## Crystals that contain copper, calculated density of states near the Fermi level and Fermi velocity

Calculated values (SCAN, GPAW) of the density of states near the Fermi level and Fermi velocity for 7 crystals that contain copper follow. Structures had been relaxed with PBE before these calculations. The formula alone determines the mean atomic mass given in the table.

```
crystal   structure  DOS within 0.2 eV of the Fermi level (states/eV per atom)  mean Fermi velocity (×10⁵ m/s)  mean atomic mass (u)
GaNiCuPt      F-43m                                                        0.5                            5.32                  96.8
Al2CoCu     Heusler                                                        0.5                            5.43                  44.1
TiCu         P4/nmm                                                        0.6                            3.86                  55.7
MgCuPI       P4/mmm                                                        0.6                            4.25                  61.4
MgCuPBr      P4/mmm                                                        0.6                            4.18                  49.7
Cu2Ir     CdI2 type                                                        0.7                            4.41                 106.4
TiCu2Ag     Heusler                                                        0.7                            3.61                  70.7
```

Of all entries, Al2CoCu has the highest Fermi velocity, at 5.43 ×10⁵ m/s, and TiCu2Ag the lowest, at 3.61 ×10⁵ m/s. Crystals with a higher density of states near the Fermi level mostly have a lower Fermi velocity. Cu2Ir and TiCu do not fit. The density of states near the Fermi level is higher for Cu2Ir (0.7 states/eV per atom against 0.6 states/eV per atom), while the Fermi velocity of Cu2Ir is higher (4.41 ×10⁵ m/s against 3.86 ×10⁵ m/s).